For 14 crystals of two elements, the elastic constant C12, maximum zone-centre phonon frequency without LO shift and Young's modulus were calculated with rev-vdW-DF2, using Quantum ESPRESSO 7.5, and are listed in the table.

| crystal | structure | C12 (GPa) | max. phonon at Γ, no LO shift (cm⁻¹) | Young's modulus (GPa) |
|---|---|---|---|---|
| BN | P6_3/mmc | 195.10 | 1349.04 | 227.27 |
| BN | R3m | 201.08 | 1347.94 | 236.34 |
| BN | wurtzite | 131.87 | 1116.11 | 858.96 |
| BN | zinc blende | 172.03 | 1032.98 | 858.12 |
| BP | P6_3/mmc | 111.33 | 962.59 | 118.06 |
| BSb | P-6m2 | 80.23 | 702.74 | 73.18 |
| PdO2 | CdI2 type | 81.20 | 564.08 | 116.29 |
| PCl3 | P6_3 | 4.01 | 474.50 | 9.75 |
| MoS2 | P6_3/mmc | 54.73 | 461.74 | 96.31 |
| SnO | P4/nmm | 84.60 | 442.40 | 59.36 |
| PbO | P4/nmm | 63.91 | 395.47 | 30.43 |
| ZrS2 | CdI2 type | 26.10 | 318.68 | 61.71 |
| ZrSe2 | CdI2 type | 22.47 | 242.93 | 57.11 |
| CdCl2 | R-3m | 21.49 | 220.55 | 26.39 |

Among these crystals, BN (P6_3/mmc) has the highest maximum zone-centre phonon frequency without LO shift (1349.04 cm⁻¹) and CdCl2 the lowest (220.55 cm⁻¹). As a rule, the elastic constant C12 is higher where the maximum zone-centre phonon frequency without LO shift is higher, though the trend is not strict. For PCl3 and PbO, the relation is reversed. The maximum zone-centre phonon frequency without LO shift of PCl3 is higher (474.50 cm⁻¹ against 395.47 cm⁻¹), but its elastic constant C12 is lower (4.01 GPa against 63.91 GPa). BSb and SnO also run against the tendency: BSb has the higher maximum zone-centre phonon frequency without LO shift (702.74 cm⁻¹ against 442.40 cm⁻¹), yet its elastic constant C12 is lower (80.23 GPa against 84.60 GPa). Taking only the 4 crystals that contain nitrogen, the maximum zone-centre phonon frequency without LO shift averages 1211.52 cm⁻¹. The remaining crystals average 478.57 cm⁻¹.